We calculated the volume per atom and band gap of 7 crystals of space group Cm with r2SCAN, using VASP 6.6.1, and collect the results in the table below.

```
crystal        volume per atom (Å³)  band gap (eV)
Zn3SnO4                        13.3           1.31
Ga7Ge5                         18.4           0.00
Zr4HfNbN6                      11.7           0.00
Al3GaIn2As3N3                  18.0           0.00
MgZn2CdTe4                     31.4           1.77
Hg5SeS4                        26.8           0.00
MgZnGe2O6                      10.8           1.04
```

With a volume per atom of 31.4 Å³, MgZn2CdTe4 stands at the upper end of the range, while MgZnGe2O6, at 10.8 Å³, marks the lower end. Across the crystals listed, the band gap gives no reliable indication of the volume per atom.